Using SevenNet-0 as implemented in SevenNet 0.13.0, the maximum zone-centre phonon frequency without LO shift, minimum optical phonon frequency and volume per atom were calculated for 19 crystals of space group R32. The results are shown below.

```
crystal      max. phonon at Γ, no LO shift (cm⁻¹)  min. optical phonon at Γ (cm⁻¹)  volume per atom (Å³)
Ba3SiGe2Sn3                                 217.2                           -45.24                  32.8
Sr3YSi8                                     372.0                            15.22                  22.6
Zr3Mn3Bi2                                   191.1                            67.37                  19.7
Sr2Au3Sb3O8                                 424.2                          -205.99                  16.1
LaLu2YO6                                    629.0                          -169.10                  14.5
LaSc2BiO6                                   647.1                          -128.15                  13.6
YScO3                                       592.4                           152.71                  13.5
LaYSc2O6                                    659.5                          -153.47                  13.2
LaLuSc2O6                                   664.8                          -158.29                  13.1
SrSc2ZrO6                                   710.5                          -242.81                  13.0
YSc2InO6                                    633.8                          -174.98                  12.8
ScInO3                                      585.6                           146.68                  12.7
YAlO3                                       674.0                           144.43                  11.7
SrAl2PbO6                                   687.5                          -131.02                  11.0
ScGaO3                                      630.8                           159.12                  11.0
LaYAl2O6                                    728.3                           -91.42                  10.8
LuAl2BiO6                                   729.8                          -110.92                  10.5
ScAlO3                                      658.5                           209.85                  10.3
CaZrAl2O6                                   773.1                          -201.13                  10.1
```

Looking down the maximum zone-centre phonon frequency without LO shift column, the largest value belongs to CaZrAl2O6 (773.1 cm⁻¹) and the smallest to Zr3Mn3Bi2 (191.1 cm⁻¹). Here the volume per atom and the maximum zone-centre phonon frequency without LO shift tend to move in opposite directions. A case that runs against it is LaSc2BiO6, whose volume per atom of 13.6 Å³ exceeds the 12.7 Å³ of ScInO3, while its maximum zone-centre phonon frequency without LO shift of 647.1 cm⁻¹ is higher than the value for ScInO3, 585.6 cm⁻¹. Splitting the table helps: the 16 crystals that contain oxygen average 651.8 cm⁻¹ in maximum zone-centre phonon frequency without LO shift, while the others average 260.1 cm⁻¹. Going down the group, the maximum zone-centre phonon frequency without LO shift falls at each step: ScAlO3 658.5 cm⁻¹, ScGaO3 630.8 cm⁻¹, ScInO3 585.6 cm⁻¹. Look at the phonon frequencies listed in the table. Any value printed with a minus sign is really an imaginary frequency, and its presence means the structure is not stable in the form given.